Crystals that contain vanadium, with calculated net spin moment per atom, mean nearest-neighbour distance and formation energy

This entry gives net spin moment per atom, mean nearest-neighbour distance and formation energy for 13 crystals that contain vanadium. The values come from rev-vdW-DF2 calculations in VASP 6.6.1. Mean atomic mass comes from the formula alone, not from the calculations.

| crystal | structure | mean atomic mass (u) | net moment per atom (μB) | mean nearest-neighbour distance (Å) | formation energy (eV/atom) |
|---|---|---|---|---|---|
| VCuP2Se6 | C2 | 65.03 | 0.2 | 2.3069 | -0.224 |
| VTe2 | CdI2 type | 102.05 | 0.3 | 2.6945 | -0.302 |
| V2W2Te5Se3 | P3m1 | 112.04 | 0.1 | 2.6202 | -0.331 |
| VCoN2Cl2 | P-6m2 | 34.80 | 0.6 | 2.0327 | -0.346 |
| VMnBr2N2 | P-6m2 | 48.95 | 0.9 | 2.1290 | -0.348 |
| V2Mo2Te5Se3 | P3m1 | 97.39 | 0.1 | 2.6363 | -0.412 |
| VWTeSe3 | P3m1 | 99.88 | 0.1 | 2.5534 | -0.504 |
| VMo3Te3Se5 | P3m1 | 93.04 | 0.1 | 2.5800 | -0.513 |
| HfVPtSe6 | P3m1 | 99.82 | 0.1 | 2.5733 | -0.770 |
| HfTiVTe2S4 | Cm | 73.42 | 0.2 | 2.4874 | -1.093 |
| VSbO3 | P4mm | 44.14 | 0.0 | 1.9890 | -1.793 |
| TaVO4 | P-4m2 | 49.31 | 0.3 | 1.9924 | -2.659 |
| Zr2HfVO8 | P3m1 | 44.99 | 0.1 | 2.0749 | -3.104 |

Mean nearest-neighbour distance and mean atomic mass tend to rise together. Where the mean nearest-neighbour distance is larger, the mean atomic mass is mostly higher. An example that breaks the trend is V2Mo2Te5Se3, whose mean nearest-neighbour distance of 2.6363 Å is larger than the 2.5534 Å of VWTeSe3, but whose mean atomic mass of 97.39 u is lower than the 99.88 u of VWTeSe3. The mean nearest-neighbour distance of VTe2 is 2.6945 Å, the largest here. The mean nearest-neighbour distance of VSbO3 is 1.9890 Å, the smallest here. Not every crystal here is known to be makeable. Some are only hypothetical.